Density and mean nearest-neighbour distance of crystals that contain arsenic

Below are density and mean nearest-neighbour distance of 12 crystals that contain arsenic, calculated with LDA using CP2K 2026.2. The column of mean atomic mass is taken from the formulas alone.

| crystal | structure | density (g/cm³) | mean nearest-neighbour distance (Å) | mean atomic mass (u) |
|---|---|---|---|---|
| B6AsN5 | P-62m | 2.90 | 1.50 | 17.48 |
| CrAsO4 | Cmcm | 4.97 | 1.74 | 31.82 |
| Al2AsP | P4/mmm | 3.97 | 2.56 | 39.96 |
| B4SbAs3 | P-43m | 5.68 | 2.09 | 48.72 |
| Ga7AsP6 | R3m | 4.43 | 2.34 | 53.49 |
| GaAlAs2 | P3m1 | 4.60 | 2.43 | 61.64 |
| AlIn5AsPN4 | Cm | 6.11 | 2.14 | 63.58 |
| AlGaIn2As4 | Amm2 | 5.24 | 2.49 | 78.25 |
| Ga3In2As5 | Imm2 | 5.56 | 2.47 | 81.34 |
| In4SbAsP2 | R3m | 5.38 | 2.58 | 89.74 |
| GaInSbAs | Pmm2 | 5.71 | 2.56 | 95.31 |
| AsTe | NiAs type | 6.76 | 2.94 | 101.26 |

Of all entries, AsTe has the largest mean nearest-neighbour distance (2.94 Å) and B6AsN5 the smallest (1.50 Å). As a rule, the entries with a larger mean nearest-neighbour distance are also those with a higher mean atomic mass. The trend does not hold for Al2AsP and AlIn5AsPN4. Although the mean nearest-neighbour distance of Al2AsP is larger (2.56 Å versus 2.14 Å), its mean atomic mass is lower (39.96 u versus 63.58 u).

LDA tends to underestimate volumes slightly, and the densities it gives are therefore slightly too high.